## Films with (10-10) faces: maximum atomic spin moment, density of states near the Fermi level and work function

Using SIESTA and LDA, the maximum atomic spin moment, density of states near the Fermi level and work function were calculated for 9 films with (10-10) faces, as listed in the table below. The structures used here come from an earlier relaxation with PBE.

```
crystal         crystal structure    film  max. spin moment of an atom (μB)  DOS within 0.2 eV of the Fermi level (states/eV per atom)  work function (eV)
FeGe(10-10)                P6/mmm  14.3 Å                             2.189                                                      0.770                 4.5
Fe2Si(10-10)                P-3m1  13.6 Å                             2.545                                                      0.775                 4.7
MnFeTe2(10-10)              P-3m1  10.8 Å                             3.835                                                      1.014                 4.8
CoAg(10-10)                  R-3m   3.9 Å                             1.943                                                      1.810                 4.8
CrSb(10-10)             NiAs type   3.5 Å                             3.492                                                      1.067                 4.9
MnTe(10-10)             NiAs type   7.3 Å                             4.022                                                      0.712                 4.8
FeTe(10-10)             NiAs type   7.1 Å                             2.200                                                      1.473                 4.7
MnZnTe2(10-10)              P-3m1  14.2 Å                             4.351                                                      0.428                 5.0
FeNi(10-10)                  R-3m   5.1 Å                             2.993                                                      1.148                 4.6
```

CoAg(10-10) has the highest density of states near the Fermi level in the table, at 1.810 states/eV per atom, and MnZnTe2(10-10) the lowest, at 0.428 states/eV per atom. Crystals with a larger maximum atomic spin moment mostly have a lower density of states near the Fermi level.

CrSb(10-10) and FeGe(10-10) go against this: CrSb(10-10) has a maximum atomic spin moment of 3.492 μB and FeGe(10-10) one of 2.189 μB, but the density of states near the Fermi level is 1.067 states/eV per atom for CrSb(10-10) and 0.770 states/eV per atom for FeGe(10-10), so that of CrSb(10-10) is higher. Although the maximum atomic spin moment is almost the same for FeGe(10-10) and FeTe(10-10), at 2.189 μB and 2.200 μB, the density of states near the Fermi level differs clearly: 0.770 states/eV per atom against 1.473 states/eV per atom.